Point defects in crystals that contain indium: maximum atomic spin moment, distance to the site's neighbours and maximum gap near the Fermi level

The table contains 6 point defects in crystals that contain indium together with their maximum atomic spin moment, distance to the site's neighbours and maximum gap near the Fermi level, which were calculated with r2SCAN in VASP 6.6.1.

| crystal | crystal structure | defect | max. spin moment of an atom (μB) | mean distance to neighbours (Å) | max. gap near the Fermi level (eV) |
|---|---|---|---|---|---|
| InCl3 | – | Ti-doped, sheet, cell of 32 atoms | 0.874 | 2.44 | 2.654 |
| Cs2InAgF6 | Fm-3m | 16.7% O | 0.434 | 2.01 | 1.947 |
| Sc2GaInO6 | R3 | Pb-doped, cell of 40 atoms | 0.243 | 2.31 | 1.724 |
| Y3InN4 | R-3m | Cd-doped, cell of 32 atoms | 0.103 | 2.48 | 1.419 |
| InS | – | 5.56% P, sheet | 0.269 | 2.50 | 1.287 |
| InAlN2 | P3m1 | 5.56% C | 0.261 | 2.07 | 0.817 |

Of all the crystals in the table, InS with 5.56% P had the largest distance to the site's neighbours (2.50 Å), and Cs2InAgF6 with 16.7% O had the smallest distance to the site's neighbours (2.01 Å). Sorting the crystals by distance to the site's neighbours did not bring them into any recognisable order of maximum gap near the Fermi level.